## Selenium-doped crystals: maximum atomic spin moment and gap between filled and empty levels

The table lists maximum atomic spin moment and gap between filled and empty levels for 8 selenium-doped crystals, calculated with LDA in CP2K. Structures were relaxed beforehand with r2SCAN.

\begin{tabular}{lrrrr}
\hline
crystal & crystal structure & defect & max. spin moment of an atom (μB) & gap between filled and empty levels (eV) \\
\hline
TlCl & Cmcm & Se-doped, cell of 24 atoms & 0.5 & 0.00 \\
ScAlN2 & P3m1 & Se-doped, cell of 36 atoms & 0.2 & 0.00 \\
LaBr3 & P6\_3/m & Se-doped, cell of 24 atoms & 0.8 & 0.37 \\
PbClF & P4/nmm & Se-doped, cell of 24 atoms & 0.8 & 0.13 \\
MgCN2 & R-3m & Se-doped, cell of 64 atoms & 0.5 & 0.00 \\
KBr & CsCl type & Se-doped, cell of 32 atoms & 0.8 & 0.00 \\
GaP & zinc blende & Se-doped, cell of 32 atoms & 0.4 & 0.16 \\
K2BrClO6 & R3m & Se-doped, cell of 40 atoms & 0.3 & 0.19 \\
\hline
\end{tabular}

No consistent trend links maximum atomic spin moment and gap between filled and empty levels in these data. If the table is split, the 3 crystals that contain bromine come to a mean gap between filled and empty levels of 0.19 eV, the rest to 0.06 eV.